The table lists the effective electron mass and formation energy of 9 crystals of space group Cm, calculated with r2SCAN in VASP.

```json
[
  {"crystal": "AlGaIn3Sb5", "electron mass (mₑ)": 0.026, "formation energy (eV/atom)": -0.2357},
  {"crystal": "Ga6SbAs2P3", "electron mass (mₑ)": 0.084, "formation energy (eV/atom)": -0.4148},
  {"crystal": "Al3In2SbAs4", "electron mass (mₑ)": 0.086, "formation energy (eV/atom)": -0.4543},
  {"crystal": "Al3Ga3SbAs5", "electron mass (mₑ)": 0.119, "formation energy (eV/atom)": -0.4680},
  {"crystal": "Si4SnC5", "electron mass (mₑ)": 0.295, "formation energy (eV/atom)": -0.0874},
  {"crystal": "AlIn3BP5", "electron mass (mₑ)": 0.345, "formation energy (eV/atom)": -0.2946},
  {"crystal": "Y2ScGaN4", "electron mass (mₑ)": 0.350, "formation energy (eV/atom)": -1.5072},
  {"crystal": "YSc2Ga3N6", "electron mass (mₑ)": 0.476, "formation energy (eV/atom)": -1.0699},
  {"crystal": "Sc2HfGeO7", "electron mass (mₑ)": 1.747, "formation energy (eV/atom)": -3.2780}
]
```

In most cases, a higher formation energy was accompanied by a smaller effective electron mass. Compared with Ga6SbAs2P3, Si4SnC5 had a higher formation energy (-0.0874 eV/atom against -0.4148 eV/atom) but a larger effective electron mass (0.295 mₑ against 0.084 mₑ), contrary to the trend.